Here are 9 sulfur vacancies with their maximum shift of a host atom, defect formation energy and outward shift of the neighbours. Every value was computed with PET-OMat-S, and the runs were done in UPET 0.3.1.

```
crystal     crystal structure                                                               defect  max. shift of a host atom (Å)  defect formation energy (eV)  mean outward shift of neighbours (Å)
CdHgSeS                   R3m  S vacancy, −3% biaxial strain in the (0001) plane, cell of 27 atoms                           0.84                          1.02                                  -0.3
Hf2S                 P6_3/mmc                                          S vacancy, cell of 23 atoms                           0.09                          4.18                                  -0.1
Li4SiGeS6                  Cm                            S vacancy (site 3 of 4), cell of 35 atoms                           0.64                          2.54                                  -0.1
CdZnS2                    R3m                  S vacancy (next to 1 Cd and 3 Zn), cell of 27 atoms                           1.07                          3.03                                  -0.1
Mg2Zn3CdS6               P3m1                            S vacancy (site 6 of 6), cell of 35 atoms                           0.70                          3.52                                   0.0
SnPbTeS                   R3m                                          S vacancy, cell of 27 atoms                           0.12                          1.84                                   0.0
Ga2SeS2                I4_1md                                          S vacancy, cell of 39 atoms                           1.06                          2.19                                   0.1
MgNi4S8                  R-3m                            S vacancy (3-fold site), cell of 25 atoms                           0.31                          0.26                                   0.2
Hf3Se2S4                    –                     S vacancy (site 2 of 2), sheet, cell of 26 atoms                           0.32                          3.26                                   0.3
```

At the top of the range, the outward shift of the neighbours of the S vacancy in Hf3Se2S4 is largest, at 0.3 Å. At the bottom sits the S vacancy in CdHgSeS, with -0.3 Å. In this table, the maximum shift of a host atom and the outward shift of the neighbours show no clear relation to each other. The mean outward shift of the neighbours is -0.1 Å among the 3 crystals that contain cadmium and 0.1 Å among the rest. Defect energies are for neutral defects, with atoms exchanged with the pure elements.